## Volume per atom and density for a set of crystals that contain oxygen

In Quantum ESPRESSO, we ran LDA+U calculations on 12 crystals that contain oxygen. The table holds the resulting volume per atom and density.

| crystal | structure | volume per atom (Å³) | density (g/cm³) |
|---|---|---|---|
| Ba2HfTiO6 | Fm-3m | 13.2 | 7.53 |
| BaTi2PbO6 | P4/mmm | 12.2 | 7.32 |
| SrTi2PbO6 | P4/mmm | 11.8 | 6.86 |
| Ba2TiSnO6 | Fm-3m | 13.0 | 6.86 |
| HfTi3O8 | Immm | 10.8 | 5.79 |
| ZnGeO2 | Cmmm | 14.3 | 4.93 |
| ZnAl2O4 | spinel | 9.2 | 4.71 |
| TiO2 | P4_2/mnm | 10.2 | 4.34 |
| SiO2 | P4_2/mnm | 7.7 | 4.33 |
| MgZnAl4O8 | F-43m | 9.2 | 4.18 |
| Mg5CdO6 | P-6m2 | 11.6 | 3.94 |
| MgAl2O4 | spinel | 9.3 | 3.64 |

The highest density in the table belongs to Ba2HfTiO6 and the lowest density to MgAl2O4. On the whole, the volume per atom rises with the density: where the density is higher, the volume per atom is mostly larger too. ZnAl2O4 and Mg5CdO6 go against this tendency. The density is 4.71 g/cm³ for ZnAl2O4 and 3.94 g/cm³ for Mg5CdO6, so it is higher for ZnAl2O4, but the volume per atom of ZnAl2O4 is smaller: 9.2 Å³ compared with 11.6 Å³. BaTi2PbO6 is another exception. Its density of 7.32 g/cm³ is higher than the value of 4.93 g/cm³ for ZnGeO2, yet its volume per atom, 12.2 Å³, is smaller than that of ZnGeO2 (14.3 Å³). In these units the relation is simple. Density in g/cm³ equals 1.6605 times the mean atomic mass in u divided by the volume per atom in Å³. The 3 crystals that contain barium have a mean density of 7.24 g/cm³, the others one of 4.75 g/cm³.